For 10 films with (010) faces, the minimum direct gap, surface energy and electron affinity were calculated with PBE, using Quantum ESPRESSO. The results are collected in the table that follows.

| crystal | crystal structure | film | minimum direct gap (eV) | surface energy (J/m²) | electron affinity (eV) |
|---|---|---|---|---|---|
| HfO2(010) | Pca2_1 | 15.2 Å | 3.681 | 1.82 | 3.4 |
| HfTiO4(010) | P2_1/m | 5.5 Å | 3.646 | 0.92 | 3.7 |
| Al5GaAs4P2(010) | Cm | 12.0 Å | 1.522 | 0.80 | 4.2 |
| ZnCdO2(010) | Pmc2_1 | 6.1 Å | 0.946 | 0.67 | 4.9 |
| Ta2O5(010) | Cmmm | 6.6 Å | 2.970 | 0.63 | 3.7 |
| AlGa2As2P(010) | Imm2 | 12.0 Å | 1.466 | 0.55 | 4.1 |
| YF3(010) | Pnma | 10.4 Å | 7.175 | 0.37 | 2.0 |
| NbBiO4(010) | P2/c | 5.7 Å | 3.032 | 0.31 | 4.3 |
| Zn4TeSeS2(010) | Cm | 4.0 Å | 2.594 | 0.21 | 3.2 |
| PbF2(010) | Pnma | 7.8 Å | 4.400 | 0.20 | 2.3 |

Crystals with a larger electron affinity tend, on the whole, to have a smaller minimum direct gap. One departure from the rule concerns HfTiO4(010) and Zn4TeSeS2(010). Although HfTiO4(010) has the larger electron affinity (3.7 eV, compared with 3.2 eV), its minimum direct gap of 3.646 eV is larger than the 2.594 eV of Zn4TeSeS2(010). Also at odds with the trend are NbBiO4(010) and AlGa2As2P(010). The electron affinity of NbBiO4(010), 4.3 eV, is larger than that of AlGa2As2P(010), 4.1 eV, whereas the minimum direct gap of NbBiO4(010), 3.032 eV, is larger than the 1.466 eV found for AlGa2As2P(010). Of all the entries, ZnCdO2(010) shows the largest electron affinity and YF3(010) the smallest: 4.9 eV against 2.0 eV.